### Calculated electron affinity and band gap of films with (100) faces

We calculated the electron affinity and band gap of 10 films with (100) faces. The method was PBEsol, and the runs were done in GPAW.

\begin{tabular}{lrrrr}
\hline
crystal & crystal structure & film & electron affinity (eV) & band gap (eV) \\
\hline
SiO2(100) & C222\_1 & 4.3 Å & 2.89 & 5.494 \\
MgTa2O6(100) & P4\_2/mnm & 4.7 Å & 4.69 & 3.359 \\
ZrTiO4(100) & Pmma & 3.9 Å & 4.24 & 2.882 \\
SrCu2SiS4(100) & I-42m & 12.3 Å & 3.26 & 1.554 \\
Zn2CdTe3(100) & I-4m2 & 11.0 Å & 3.67 & 1.484 \\
GaIn2As3(100) & Imm2 & 8.4 Å & 3.98 & 0.956 \\
YAgTe2(100) & P-42\_1m & 3.5 Å & 4.17 & 0.852 \\
AlGa4Bi5(100) & Imm2 & 4.5 Å & 3.79 & 0.697 \\
NaCuSe(100) & P4/nmm & 6.0 Å & 3.16 & 0.354 \\
NaZnSb(100) & P4/nmm & 8.8 Å & 3.26 & 0.168 \\
\hline
\end{tabular}

MgTa2O6(100) has the largest electron affinity here, 4.69 eV. SiO2(100) has the smallest, 2.89 eV. For these crystals, the electron affinity and the band gap show no clear link.